Table of work function, mean nearest-neighbour distance and surface energy for films that contain platinum

Listed here are 10 films that contain platinum with their work function, mean nearest-neighbour distance and surface energy. The values were calculated with PBEsol, using GPAW.

| crystal | crystal structure | film | work function (eV) | mean nearest-neighbour distance (Å) | surface energy (J/m²) |
|---|---|---|---|---|---|
| Al2CoPt(010) | Pmc2_1 | 10.3 Å | 4.9 | 2.415 | 2.16 |
| Al3Ni2Pt(010) | Cmmm | 6.2 Å | 4.8 | 2.501 | 1.80 |
| PdPtSi2(100) | Pmn2_1 | 5.3 Å | 4.7 | 2.387 | 1.65 |
| TiPtSi(010) | Pnma | 5.7 Å | 4.7 | 2.445 | 2.52 |
| Al3Pt2(10-10) | P-3m1 | 3.6 Å | 4.6 | 2.469 | 2.12 |
| Al2Pt(110) | antifluorite | 10.4 Å | 4.6 | 2.516 | 1.51 |
| ZnAl2Ga2Pt(010) | R3m | 6.3 Å | 4.5 | 2.534 | 1.16 |
| PtGe2(110) | Pnnm | 12.7 Å | 4.4 | 2.503 | 1.03 |
| Sc2ZnPt(110) | Heusler | 9.3 Å | 3.7 | 2.708 | 1.36 |
| BaPtGe(001) | P2_13 | 10.1 Å | 3.0 | 2.641 | 1.02 |

A larger work function generally goes with a higher surface energy in this table, with some exceptions. Compared with Al3Pt2(10-10), PdPtSi2(100) has the larger work function (4.7 eV against 4.6 eV) and yet the lower surface energy (1.65 J/m² against 2.12 J/m²).